### Poisson's ratio, density, longitudinal speed of sound and bulk modulus of crystals of space group P3m1

Below are 17 crystals of space group P3m1 with their Poisson's ratio, density, longitudinal speed of sound and bulk modulus, each calculated with PET-OMat-S using UPET.

```
crystal      Poisson's ratio  density (g/cm³)  longitudinal speed of sound (km/s)  bulk modulus (GPa)
CrFeCN                 0.432             5.84                                 6.4                 201
TaMoN2                 0.413            10.07                                 5.5                 244
TaRuCN                 0.407            11.89                                 5.1                 243
Cu2AgRh                0.347            10.03                                 4.6                 145
Mg4TeSeS2              0.345             2.87                                 4.8                  45
Mg2Hg4Te3S3            0.342             6.04                                 3.1                  39
Ni2AgIr3               0.330            15.88                                 4.6                 225
Ta3NbCo8               0.297            12.12                                 5.3                 210
WMoC                   0.286            12.79                                 6.0                 279
Co10NiPd               0.265             9.26                                 5.5                 161
Al3AsP2                0.258             2.77                                 7.0                  77
Ga2InAs3               0.257             5.14                                 4.3                  54
ZrHfAlN3               0.255             8.61                                 7.1                 241
Ga2InAsP2              0.254             4.57                                 5.0                  64
TiTaMoP3               0.240             7.59                                 6.5                 173
MnCrSeS                0.230             5.44                                 4.2                  50
SiGe                   0.207             3.81                                 6.1                  71
```

Crystals with a higher bulk modulus mostly have a higher density. One exception: Al3AsP2 has a higher bulk modulus than Mg2Hg4Te3S3 (77 GPa against 39 GPa), while its density is lower (2.77 g/cm³ against 6.04 g/cm³). Ni2AgIr3 has the highest density in the table (15.88 g/cm³), and Al3AsP2 has the lowest (2.77 g/cm³). Averaged over the 3 crystals that contain arsenic, the density is 4.16 g/cm³. The remaining crystals average 8.73 g/cm³.